Density of states near the Fermi level and change in volume per atom of point defects in crystals that contain oxygen, calculated values

The table lists 7 point defects in crystals that contain oxygen. For each, the density of states near the Fermi level and change in volume per atom come from PBE+D3(BJ) calculations run in VASP 6.6.1.

```
crystal     crystal structure                                            defect  DOS within 0.4 eV of the Fermi level (states/eV per atom)  change in volume (%)
PtIrO4                  P-3m1  25% Cl, −1.6% biaxial strain in the (0001) plane                                                      0.931                11.821
PtRhO4                   P3m1                         F-doped, cell of 24 atoms                                                      0.516                 0.355
CuSnO2                   P4mm                        Sb-doped, cell of 32 atoms                                                      0.273                 5.031
VWO4                    P-6m2                         N-doped, cell of 24 atoms                                                      0.235                 0.210
Sr2CuBr2O2             I4/mmm                        Te-doped, cell of 35 atoms                                                      0.225                 0.867
CdSn5O6                    Pm                                           8.33% N                                                      0.129                -0.819
SnO                    P4/nmm                                          6.25% Sb                                                      0.063                -2.138
```

On the whole, the change in volume per atom is larger where the density of states near the Fermi level is higher. Compare F-doped PtRhO4 with Sb-doped CuSnO2: density of states near the Fermi level 0.516 states/eV per atom against 0.273 states/eV per atom, change in volume per atom 0.355 % against 5.031 %. The density of states near the Fermi level of F-doped PtRhO4 is higher, and still its change in volume per atom is smaller. The change in volume per atom ranges from -2.138 % for SnO with 6.25% Sb to 11.821 % for PtIrO4 with 25% Cl.